# Calculated volume per atom and formation energy for crystals that contain silver

The data set contains 14 crystals that contain silver. For each, the volume per atom and formation energy were calculated with r2SCAN, using GPAW.

| crystal | volume per atom (Å³) | formation energy (eV/atom) |
|---|---|---|
| NaAgPtH4 (I-4m2) | 11.59 | -0.17 |
| AgNO3 (R3m) | 12.22 | -0.27 |
| AgNO3 (R-3c) | 13.11 | 1.43 |
| Cu3AgO2 (R-3m) | 14.19 | -0.41 |
| RbAgF3 (I4/mcm) | 16.61 | -2.06 |
| Li2AgSb (Heusler) | 17.69 | -0.43 |
| CuAg2Pb (Pmn2_1) | 18.64 | 0.15 |
| Ag12Sn3Sb (Pmm2) | 19.01 | 0.03 |
| CuAgAu2Sn2 (Immm) | 19.28 | -0.04 |
| Ag2Se (antifluorite) | 21.83 | -0.08 |
| AgBiSe2 (R-3m) | 24.84 | -0.32 |
| TlAgSe2 (I-4m2) | 25.11 | -0.02 |
| InTlAg2S4 (I-4) | 25.16 | -0.42 |
| KAgCl2 (P-3m1) | 25.41 | -1.39 |

The volume per atom does not follow the formation energy in any evident way within this set. Separating the 3 crystals that contain oxygen from the others gives mean values of the volume per atom of 13.17 Å³ and 20.47 Å³, respectively.